Listed here are 15 crystals of space group P-3m1 together with their formation energy, minimum optical phonon frequency, mean nearest-neighbour distance and maximum zone-centre phonon frequency without LO shift, as calculated in MACE at the MACE-MPA-0 level.

| crystal | formation energy (eV/atom) | min. optical phonon at Γ (cm⁻¹) | mean nearest-neighbour distance (Å) | max. phonon at Γ, no LO shift (cm⁻¹) |
|---|---|---|---|---|
| LaScO3 | -3.467 | 59 | 2.245 | 608.41 |
| Ba3HfTi2O9 | -3.319 | -152 | 2.185 | 744.66 |
| ScAl3O6 | -3.220 | 139 | 1.909 | 731.51 |
| LaSc2AlO6 | -3.220 | -203 | 2.103 | 625.74 |
| Ti2AlGa3O9 | -2.081 | -260 | 1.938 | 903.35 |
| Al2GaIn3O9 | -1.792 | -328 | 1.978 | 791.15 |
| Zr5NbN6 | -1.619 | 68 | 2.285 | 478.61 |
| Ti4CN3 | -1.448 | 101 | 2.121 | 630.40 |
| Pb6SeS5 | -0.547 | 16 | 3.021 | 259.75 |
| SnPb2Se3 | -0.528 | 38 | 3.072 | 161.62 |
| KAuO2 | -0.513 | -251 | 2.397 | 327.48 |
| NbV2C3 | -0.444 | 154 | 2.115 | 622.56 |
| In3Rh2 | -0.393 | 94 | 2.748 | 175.03 |
| In3Te2S | -0.326 | 51 | 2.995 | 109.03 |
| FeCoPd | 0.089 | 51 | 2.574 | 226.60 |

The formation energy and the maximum zone-centre phonon frequency without LO shift tend to move in opposite directions across the table. Compare Al2GaIn3O9 and LaScO3: the maximum zone-centre phonon frequency without LO shift is higher for Al2GaIn3O9 (791.15 cm⁻¹ as opposed to 608.41 cm⁻¹), yet the formation energy of Al2GaIn3O9 is higher, at -1.792 eV/atom against -3.467 eV/atom.

A similar maximum zone-centre phonon frequency without LO shift does not guarantee a similar formation energy: LaSc2AlO6 and NbV2C3 have a maximum zone-centre phonon frequency without LO shift of 625.74 cm⁻¹ and 622.56 cm⁻¹, but a formation energy of -3.220 eV/atom and -0.444 eV/atom. Among the 3 crystals that contain scandium, the formation energy averages -3.302 eV/atom. Among the remaining crystals it averages -1.077 eV/atom. The formation energy is highest for FeCoPd, at 0.089 eV/atom, and lowest for LaScO3, at -3.467 eV/atom. Imaginary frequencies are listed here as negative numbers, and any such entry means that this form of the structure is not stable.